Below are the minimum direct gap and mean nearest-neighbour distance of 13 single layers, each calculated with rev-vdW-DF2 using VASP.

| crystal | minimum direct gap (eV) | mean nearest-neighbour distance (Å) |
|---|---|---|
| Tl2O | 1.0 | 2.5512 |
| YBrO | 4.6 | 2.5385 |
| WO2 | 1.9 | 2.0507 |
| Ga2TeS | 0.9 | 2.4847 |
| ZrHfS4 | 1.1 | 2.5463 |
| Sn2Pb2TeS3 | 0.3 | 2.7206 |
| AlIn2Se3 | 2.0 | 2.5133 |
| Al2Ge2S5 | 1.1 | 2.5155 |
| P | 2.2 | 2.2614 |
| In4Te2SeS | 0.9 | 2.7186 |
| ZnCl2 | 4.4 | 2.4726 |
| Sn2BiSb3Te8 | 0.9 | 3.0660 |
| SnPbTeSe | 0.5 | 2.8840 |

For minimum direct gap, the range runs from 0.3 eV for Sn2Pb2TeS3 up to 4.6 eV for YBrO. The mean nearest-neighbour distance and the minimum direct gap tend to move in opposite directions in this table. YBrO and WO2 do not fit the tendency. With 2.5385 Å against 2.0507 Å, YBrO has the larger mean nearest-neighbour distance, while its minimum direct gap of 4.6 eV is larger than the 1.9 eV of WO2. The crystals that contain tellurium, 5 in number, average 0.7 eV in minimum direct gap, while the rest average 2.3 eV.